### Density and formation energy for a set of crystals that contain oxygen

The table lists the density and formation energy of 8 crystals that contain oxygen, calculated with SevenNet-0+D3(BJ) in SevenNet. Mean atomic masses are obtained from the formulas, independently of any calculation.

\begin{tabular}{lrrr}
\hline
crystal & density (g/cm³) & mean atomic mass (u) & formation energy (eV/atom) \\
\hline
ZrHfTi2O8 (I-4m2) & 5.5 & 41.1 & -3.21 \\
Sr4Zr3SnO12 (P4/m) & 5.6 & 46.7 & -3.12 \\
ScGaO3 (Cm) & 4.8 & 32.5 & -2.73 \\
ScAl2BiO6 (P4\_2/mcm) & 6.6 & 40.4 & -2.68 \\
Mg4ZnCdO6 (P2/m) & 5.1 & 30.9 & -2.29 \\
NbAlPb2O6 (Amm2) & 8.4 & 63.0 & -2.16 \\
In2Pb2O5 (Ima2) & 8.2 & 80.4 & -1.36 \\
Cu2BiSbO4 (P2\_1/m) & 7.8 & 65.2 & -0.80 \\
\hline
\end{tabular}

In the table, NbAlPb2O6 has the highest density, at 8.4 g/cm³, and ScGaO3 has the lowest density, at 4.8 g/cm³. A higher mean atomic mass generally goes with a higher density.

ZrHfTi2O8 and ScAl2BiO6 run against this tendency. ZrHfTi2O8 has the higher mean atomic mass, 41.1 u against 40.4 u, but its density, 5.5 g/cm³, is lower than the 6.6 g/cm³ of ScAl2BiO6. Density equals mean atomic mass over volume per atom. For ZrHfTi2O8 the mean atomic mass is larger than for ScAl2BiO6, but the volume per atom is also larger, 12.4 Å³ against 10.2 Å³, and by a greater factor. Hence ZrHfTi2O8 is the less dense crystal.